Calculated minimum direct gaps for crystals that contain gallium

None of the numbers in this table were measured. They are the minimum direct gaps of 21 crystals that contain gallium, computed with rSCAN in VASP 6.6.1. The crystal structures used here had been relaxed beforehand with a different method, PBEsol. The mean atomic mass was not computed in the calculations but derived from the formula.

| crystal | structure | mean atomic mass (u) | minimum direct gap (eV) |
|---|---|---|---|
| Al7GaN8 | Cm | 23.2 | 4.441 |
| GaBSO2 | Ima2 | 28.9 | 2.715 |
| Al2Ga2PN3 | Pm | 33.3 | 0.253 |
| ScGaN2 | R-3m | 35.7 | 3.370 |
| Ga2O3 | R-3c | 37.5 | 3.675 |
| Sc2GaIn2N5 | R3m | 45.9 | 1.929 |
| LaYGa2O6 | Fm-3m | 46.3 | 3.514 |
| La2ScGaO6 | Fm-3m | 48.8 | 3.667 |
| Al4GaAs4P | R3m | 50.8 | 1.685 |
| LuGaO3 | P6_3/mmc | 58.5 | 3.583 |
| AlGa4As3P2 | R3m | 59.3 | 1.337 |
| Al3Ga4As7 | R3m | 63.2 | 1.325 |
| AlGa2As3 | P3m1 | 65.2 | 1.222 |
| Al2Ga5InAs8 | Cm | 69.8 | 0.808 |
| GaInAsP | P3m1 | 72.6 | 0.727 |
| AlGa2Sb2P | I-4m2 | 73.5 | 0.919 |
| GaAuO2 | P6_3/mmc | 74.7 | 2.098 |
| GaAlSb2 | P3m1 | 85.1 | 0.517 |
| GaAlSb2 | R3m | 85.1 | 0.648 |
| GaAlSb2 | Cm | 85.1 | 0.733 |
| Ga3Sb2As | I-4m2 | 87.9 | 0.320 |

No crystal here exceeds Al7GaN8 in minimum direct gap, which reaches 4.441 eV, and none falls below Al2Ga2PN3, at 0.253 eV. The minimum direct gap and the mean atomic mass are broadly linked in an inverse way, in that crystals with a larger minimum direct gap mostly show a lower mean atomic mass. Compare GaAuO2 and Al2Ga2PN3: the minimum direct gap is larger for GaAuO2 (2.098 eV, against 0.253 eV), while the mean atomic mass is higher (74.7 u, against 33.3 u). On average, the minimum direct gap is 3.209 eV for the 6 crystals that contain oxygen and 1.349 eV for the remaining ones.